In this experiment the density and basal-plane phonon-limited resistivity at 300 K of 12 crystals that contain copper were computed with r2SCAN, and the unnamed code was used for all runs. The table collects the results.

| crystal | structure | density (g/cm³) | basal-plane phonon-limited resistivity at 300 K (μΩ cm) |
|---|---|---|---|
| CuW | P4/mmm | 15.0 | 13 |
| AlCuPt2 | P4/mmm | 14.5 | 12 |
| Ta3Cu2 | I4/mmm | 14.3 | 18 |
| AlCuIr | P3m1 | 11.6 | 16 |
| Cu3Pd | I4/mmm | 10.0 | 2 |
| Ti2Al2Cu2PtIr | P-4m2 | 9.8 | 75 |
| InNi2Cu | I4/mmm | 9.5 | 6 |
| InCu6Sn | P-6m2 | 9.2 | 8 |
| ZnNiCu2 | P4/mmm | 9.1 | 3 |
| In4CuAu | P4/mmm | 9.0 | 7 |
| Cu3Ge | P6_3/mmc | 8.8 | 8 |
| Ti2Al2Cu2PtRh | P-4m2 | 8.5 | 69 |

Between the basal-plane phonon-limited resistivity at 300 K and the density, no consistent trend can be seen here. Averaged over the 3 crystals that contain platinum, the basal-plane phonon-limited resistivity at 300 K is 52 μΩ cm, and over the remaining ones it is 9 μΩ cm. The highest basal-plane phonon-limited resistivity at 300 K in this set belongs to Ti2Al2Cu2PtIr (75 μΩ cm) and the lowest to Cu3Pd (2 μΩ cm).